**Data set of single layers with effective electron mass and mean nearest-neighbour distance**

Each row holds one of 15 single layers, together with its effective electron mass and mean nearest-neighbour distance. The values come from PBE calculations run in SIESTA.

| crystal | electron mass (mₑ) | mean nearest-neighbour distance (Å) |
|---|---|---|
| GaIn3Se4 | 0.171 | 2.63 |
| Sn2TeSe | 0.110 | 2.86 |
| MoTeSe | 0.647 | 2.64 |
| HfSeS | 0.389 | 2.60 |
| BiSbTeSe2 | 0.111 | 2.98 |
| BiAsTeSe2 | 0.092 | 2.85 |
| PtSnS4 | 0.552 | 2.45 |
| PbF4 | 1.112 | 2.09 |
| GaInSe2 | 0.159 | 2.62 |
| BiSBr | 0.158 | 2.87 |
| ScSbTeSe2 | 0.183 | 2.84 |
| Sn4SeS7 | 0.369 | 2.63 |
| Ge4SeS7 | 0.293 | 2.47 |
| NbReMo2S8 | 0.862 | 2.42 |
| BiCl3 | 0.882 | 2.78 |

A larger effective electron mass usually comes with a smaller mean nearest-neighbour distance in this table, with some exceptions. Not every pair follows this. BiCl3 has a larger effective electron mass than Ge4SeS7, 0.882 mₑ against 0.293 mₑ, yet its mean nearest-neighbour distance is larger: 2.78 Å against 2.47 Å.